### Results for crystals that contain oxygen: density and volume per atom

Runs with PET-OMat-S+D3(BJ) in UPET give the density and volume per atom of 7 crystals that contain oxygen shown below. The mean atomic mass is not a calculated result. It follows from the formula.

\begin{tabular}{lrrrr}
\hline
crystal & structure & mean atomic mass (u) & density (g/cm³) & volume per atom (Å³) \\
\hline
Na2O & antifluorite & 20.66 & 2.5 & 13.8 \\
LaLuO3 & P2\_1/m & 72.38 & 8.4 & 14.2 \\
MgSnO2 & P4mm & 43.75 & 4.4 & 16.6 \\
Zr3HfO8 & Amm2 & 48.35 & 7.1 & 11.2 \\
Mg4Zn3O7 & R3m & 28.95 & 5.0 & 9.6 \\
NaGaSi2O6 & C2/c & 24.49 & 3.8 & 10.6 \\
Li7SbO6 & R3 & 19.02 & 3.5 & 9.1 \\
\hline
\end{tabular}

The highest density belongs to LaLuO3 (8.4 g/cm³), the lowest to Na2O (2.5 g/cm³). Across the table, mean atomic masses and densities mostly rise together. Exceptions exist, among them Na2O and Li7SbO6. The mean atomic mass of Na2O is higher (20.66 u versus 19.02 u), while its density is lower (2.5 g/cm³ versus 3.5 g/cm³). The volume per atom explains why Na2O is less dense than Li7SbO6 despite its heavier atoms. It reaches 13.8 Å³ for Na2O and only 9.1 Å³ for Li7SbO6. Density is mean atomic mass divided by this volume, so the volume difference decides the result.